Ionisation energy and electron affinity of films that contain tin

The following table gathers 13 films that contain tin. For each of them, the ionisation energy and electron affinity were obtained by calculation with WC in SIESTA. Before these calculations were made, the structures were relaxed with PBE, a different method.

| crystal | crystal structure | film | ionisation energy (eV) | electron affinity (eV) |
|---|---|---|---|---|
| HfTiNi2Sn2(110) | Pmn2_1 | 11.5 Å | 3.883 | 3.8 |
| GeSn2Pb3(11-20) | P3m1 | 7.1 Å | 4.042 | 3.9 |
| Sn2Pb3SeS4(11-20) | R3m | 6.4 Å | 4.359 | 3.8 |
| Si2Sn(010) | Imm2 | 12.4 Å, H-capped | 4.414 | 3.8 |
| SiGeSn2(110) | Imm2 | 12.4 Å, H-capped | 4.539 | 4.0 |
| SiGe3Sn2(11-20) | P3m1 | 6.4 Å, H-capped | 4.647 | 3.5 |
| Ge2SnTe2S(010) | Cm | 6.3 Å | 4.797 | 4.2 |
| SnC(110) | zinc blende | 3.6 Å, H-capped | 4.977 | 1.9 |
| AgSnTeSe(11-20) | R3m | 8.4 Å | 5.085 | 4.9 |
| Mg2SiSnN4(100) | I-4 | 9.5 Å | 5.156 | 5.1 |
| HfSnS4(110) | I4_1/a | 6.6 Å | 5.375 | 5.3 |
| Na4SnS4(001) | P-42_1c | 3.5 Å | 5.444 | 3.2 |
| Sr2TiSnO6(100) | I4/m | 11.3 Å | 6.057 | 3.5 |

The largest electron affinity in the table belongs to HfSnS4(110) (5.3 eV), the smallest to SnC(110) (1.9 eV). One looks in vain here for a clear link between the ionisation energy and the electron affinity. Compare HfSnS4(110) and Na4SnS4(001), whose ionisation energy values, 5.375 eV and 5.444 eV, nearly coincide. The electron affinity is 5.3 eV for HfSnS4(110) and 3.2 eV for Na4SnS4(001), a clear difference.